Here we give the mean nearest-neighbour distance, minimum optical phonon frequency and density for 19 crystals that contain cadmium. These are calculated values, obtained with SevenNet-0 in SevenNet.

```
crystal             structure  mean nearest-neighbour distance (Å)  min. optical phonon at Γ (cm⁻¹)  density (g/cm³)
ScCd2Ru               Heusler                               2.9117                            42.16             8.10
InCd3              Cu3Au type                               3.2571                            13.07             7.68
TiCd2                P6_3/mmc                               2.8571                            13.86             7.53
ZnCdSnO4                 Imma                               2.0885                            49.07             6.38
BaMgCdTeO6              F-43m                               2.1415                          -210.12             6.29
Ba3V2CdO9               P-3m1                               2.1021                          -248.72             6.09
ZnAlCd                   P4mm                               2.7645                            39.84             5.86
Al2Cd3SiO8                 Cm                               1.9249                          -260.77             5.59
MgZn2Cd3O6               P3m1                               2.0639                            31.88             5.58
ScGaCdC2                P-4m2                               2.3026                            86.68             5.51
CsCdF3       cubic perovskite                               2.4732                            70.37             5.27
Zn2Al2CdO6                R3m                               1.9647                            47.51             5.16
MgCd3Te2Se2              P3m1                               2.7198                            24.35             4.98
Cd2SeS                  P-4m2                               2.6103                            49.75             4.97
Li2CdSi               Heusler                               2.7420                            60.40             4.04
Mg3CdO4                    Cm                               2.0185                            90.94             3.87
CaLi4CdGe2               R-3m                               2.7236                           -41.57             3.78
LiCdF3       cubic perovskite                               2.3899                          -209.87             3.40
CaLi4CdSi2               R-3m                               2.6933                           -53.17             2.92
```

The density ranges from 2.92 g/cm³ for CaLi4CdSi2 to 8.10 g/cm³ for ScCd2Ru. Knowing the density of a crystal in this set tells us little about its mean nearest-neighbour distance. For the other crystals the mean density is 5.92 g/cm³, whereas the 4 crystals that contain lithium average 3.54 g/cm³.

The phonon frequencies below include negative numbers. These are the usual way of writing imaginary frequencies, and their presence means that this form of the structure is not stable.